Elastic constant C44 and shear modulus of crystals of space group P4/mmm

We calculated the elastic constant C44 and shear modulus of 16 crystals of space group P4/mmm with PBEsol in GPAW. The results are collected in the table below.

```
crystal    C44 (GPa)  shear modulus (GPa)
CsSnBrCl2       4.55                10.17
LiSb            6.20                15.61
NaAgCl2         9.66                13.10
ScAlSb2        10.90                24.71
BaNa2IN        19.07                22.33
CoNiSn2        19.80                21.90
Mg4GeSn        35.06                32.84
Hg2Pd          37.06                27.51
CaCuO2         37.84                69.71
Sr2ZrHfO6      78.15                99.61
TaNbGa6        85.16                95.13
Al2PtMo       114.80                65.88
Sc3InN4       143.46               139.17
HfTiC2        166.90               185.76
HfTiCN        171.47               201.16
NbRhIr2       245.06               202.01
```

When the crystals are compared by shear modulus, those with a higher shear modulus mostly also have a higher elastic constant C44. The tendency does not hold for ScAlSb2 and CoNiSn2. For ScAlSb2, the shear modulus is 24.71 GPa and the elastic constant C44 is 10.90 GPa. For CoNiSn2, they are 21.90 GPa and 19.80 GPa. So ScAlSb2 has the higher shear modulus but the lower elastic constant C44. Sr2ZrHfO6 and Al2PtMo break the tendency too. The shear modulus of Sr2ZrHfO6 is higher, at 99.61 GPa compared with 65.88 GPa for Al2PtMo, but its elastic constant C44 is lower, at 78.15 GPa compared with 114.80 GPa. The mean shear modulus is 162.18 GPa for the 3 crystals that contain hafnium and 56.93 GPa for the crystals that do not.